This entry covers 8 crystals that contain gold. Their formation energy, volume per atom and maximum zone-centre phonon frequency without LO shift come from PET-MAD-S 1.6+D3(BJ) calculations run in UPET. Not every crystal here has necessarily been made. Calculations like these cannot tell which ones can be, and some exist only on paper.

```json
[
  {"crystal": "AuC2N3", "structure": "Cmcm", "formation energy (eV/atom)": 0.372, "volume per atom (Å³)": 13.57, "max. phonon at Γ, no LO shift (cm⁻¹)": 2373.47},
  {"crystal": "ScAuF4", "structure": "Cmmm", "formation energy (eV/atom)": -2.867, "volume per atom (Å³)": 15.76, "max. phonon at Γ, no LO shift (cm⁻¹)": 556.12},
  {"crystal": "BaAuTeF", "structure": "P4/nmm", "formation energy (eV/atom)": -2.099, "volume per atom (Å³)": 23.79, "max. phonon at Γ, no LO shift (cm⁻¹)": 218.08},
  {"crystal": "CuAuIBr", "structure": "P3m1", "formation energy (eV/atom)": -0.179, "volume per atom (Å³)": 25.93, "max. phonon at Γ, no LO shift (cm⁻¹)": 174.38},
  {"crystal": "AuBiCl4", "structure": "C2/m", "formation energy (eV/atom)": -0.757, "volume per atom (Å³)": 27.67, "max. phonon at Γ, no LO shift (cm⁻¹)": 253.57},
  {"crystal": "LiAuIBr", "structure": "P3m1", "formation energy (eV/atom)": -0.833, "volume per atom (Å³)": 28.73, "max. phonon at Γ, no LO shift (cm⁻¹)": 314.30},
  {"crystal": "AuBiBr4", "structure": "Cmmm", "formation energy (eV/atom)": -0.646, "volume per atom (Å³)": 33.10, "max. phonon at Γ, no LO shift (cm⁻¹)": 184.30},
  {"crystal": "ScAuI4", "structure": "C2/m", "formation energy (eV/atom)": -1.106, "volume per atom (Å³)": 34.05, "max. phonon at Γ, no LO shift (cm⁻¹)": 234.11}
]
```

The maximum zone-centre phonon frequency without LO shift and the formation energy vary largely independently of each other across the table. Looking at the formation energy, ScAuF4 is at the low end of the table with −2.867 eV/atom and AuC2N3 at the high end with 0.372 eV/atom.